## Computed substitution energy and change in volume per atom for titanium-doped crystals

Calculations with PBEsol, carried out in the unnamed code, provided the substitution energy and change in volume per atom of the 12 titanium-doped crystals given in the table.

<table>
<tr><th>crystal</th><th>crystal structure</th><th>defect</th><th>substitution energy (eV)</th><th>change in volume (%)</th></tr>
<tr><td>WMoN2</td><td>Pmc2_1</td><td>Ti-doped, cell of 32 atoms</td><td>-2.5</td><td>-0.4</td></tr>
<tr><td>VO2</td><td>P4_2/mnm</td><td>Ti-doped, cell of 24 atoms</td><td>-1.8</td><td>1.0</td></tr>
<tr><td>CrIr3</td><td>Cu3Au type</td><td>Ti-doped, cell of 32 atoms</td><td>-1.8</td><td>0.6</td></tr>
<tr><td>MnNi3</td><td>Cu3Au type</td><td>Ti-doped, cell of 32 atoms</td><td>-1.6</td><td>0.7</td></tr>
<tr><td>VWN2</td><td>Pmm2</td><td>Ti-doped, cell of 32 atoms</td><td>-1.3</td><td>0.6</td></tr>
<tr><td>NbIr</td><td>P4/mmm</td><td>Ti-doped, cell of 32 atoms</td><td>-0.4</td><td>-0.3</td></tr>
<tr><td>Sc3AlN4</td><td>R-3m</td><td>Ti-doped, cell of 32 atoms</td><td>0.1</td><td>-1.4</td></tr>
<tr><td>Zr5Al2C3</td><td>R-3m</td><td>Ti-doped, cell of 30 atoms</td><td>0.2</td><td>-1.4</td></tr>
<tr><td>Sc4C3</td><td>I-43d</td><td>Ti-doped, cell of 56 atoms</td><td>0.3</td><td>-0.7</td></tr>
<tr><td>Zr5Ge3</td><td>P6_3/mcm</td><td>Ti-doped, cell of 32 atoms</td><td>0.6</td><td>-0.7</td></tr>
<tr><td>PbTe</td><td>rock salt</td><td>Ti-doped, cell of 32 atoms</td><td>0.7</td><td>-2.0</td></tr>
<tr><td>CaF2</td><td>fluorite</td><td>Ti-doped, cell of 48 atoms</td><td>4.0</td><td>-1.1</td></tr>
</table>

The change in volume per atom ranges from -2.0 % for Ti-doped PbTe to 1.0 % for Ti-doped VO2. In general, a higher substitution energy is accompanied by a smaller change in volume per atom. This trend is not followed by Ti-doped MnNi3 and Ti-doped WMoN2. For Ti-doped MnNi3, the substitution energy is -1.6 eV and the change in volume per atom is 0.7 %, while for Ti-doped WMoN2 they are -2.5 eV and -0.4 %. Thus the substitution energy of Ti-doped MnNi3 is higher, but its change in volume per atom is larger.

The defects are neutral, and their energies refer to atoms exchanged with the pure elements.